Computed maximum zone-centre phonon frequency without LO shift, Debye temperature and elastic constant C44 of crystals that contain arsenic

For each of 8 crystals that contain arsenic, the table gives the maximum zone-centre phonon frequency without LO shift, Debye temperature and elastic constant C44 as calculated with MACE-MPA-0 in MACE.

```
crystal              max. phonon at Γ, no LO shift (cm⁻¹)  elastic Debye temperature (K)  C44 (GPa)
ThCo2As2 (P4/nmm)                                     254                            323         74
CsRbAgAsCl6 (F-43m)                                   258                            163          8
La3Pd3As4 (I-43d)                                     160                            172         15
Al2Ga3Sb2As3 (R3m)                                    337                            264         24
KAs2 (cubic Laves)                                    136                            244         19
InAsO3 (R3m)                                          703                            295         16
CsAsO2 (P6_3/mmc)                                     345                            323         30
In2AsP (P-4m2)                                        288                            243         34
```

Crystals with a higher elastic constant C44 mostly have a higher Debye temperature as well. An exception to this is In2AsP. Its elastic constant C44 (34 GPa) is higher than that of InAsO3 (16 GPa), yet its Debye temperature (243 K) is lower than the 295 K of InAsO3.